## Results for point defects in crystals that contain germanium: change in volume per atom and density of states near the Fermi level

Below are 20 point defects in crystals that contain germanium with their change in volume per atom and density of states near the Fermi level. All values were calculated with PBEsol using VASP.

\begin{tabular}{lrrrr}
\hline
crystal & crystal structure & defect & change in volume (\%) & DOS within 0.4 eV of the Fermi level (states/eV per atom) \\
\hline
Si5Ge2Sn3 & Cm & 10\% Sb & 3.730 & 0.19 \\
Ti3Co3SiGe2 & P-6 & Pb-doped, cell of 27 atoms & 3.175 & 0.72 \\
Ni4Pt4Si5Ge3 & Pm & 25\% Ga & 2.076 & 0.34 \\
Pd2SiGe & P4mm & Sb-doped, cell of 32 atoms & 1.807 & 0.29 \\
SnGeSiC & P3m1 & Bi-doped, cell of 36 atoms & 1.452 & 0.13 \\
Si7Ge4C3 & Imm2 & 7.14\% Ga & 0.561 & 0.12 \\
Si7Ge4SnC4 & P3m1 & 4.76\% Ga & 0.416 & 0.12 \\
Si3Ge3SnC & Pm & 16.7\% As & 0.402 & 0.18 \\
Li4ZnAg2Ge & R3m & Al-doped, cell of 32 atoms & 0.332 & 0.27 \\
Si3Ge2C & P3m1 & Ga-doped, cell of 24 atoms & 0.222 & 0.17 \\
Si7Ge & R-3m & 25\% As, +0.8\% biaxial strain in the (0001) plane & 0.222 & 0.45 \\
ScAgGe & P-62m & Ga-doped, cell of 27 atoms & 0.220 & 0.28 \\
TiNbGe4 & F222 & 16.7\% Ta & 0.021 & 0.36 \\
CdGeAsP & R3m & S-doped, cell of 28 atoms & -0.486 & 0.35 \\
SiGe2C & Cm & 6.25\% Ga & -0.593 & 0.19 \\
NiGe & Pnma & 25\% Fe & -0.673 & 0.38 \\
Y2MgGe2 & P4/mbm & 25\% Si & -0.732 & 0.32 \\
Hf2Ge & I4/mcm & Ti-doped, cell of 24 atoms & -0.860 & 0.47 \\
BeGeAsP & R3m & 25\% S & -1.017 & 0.15 \\
Si2GeSnC2 & I-4m2 & P-doped, cell of 30 atoms & -3.285 & 0.14 \\
\hline
\end{tabular}

At 3.730 %, the change in volume per atom of Si5Ge2Sn3 with 10% Sb is the largest change in volume per atom here. The smallest change in volume per atom is that of P-doped Si2GeSnC2, at -3.285 %. For this set, the change in volume per atom and the density of states near the Fermi level look largely unrelated.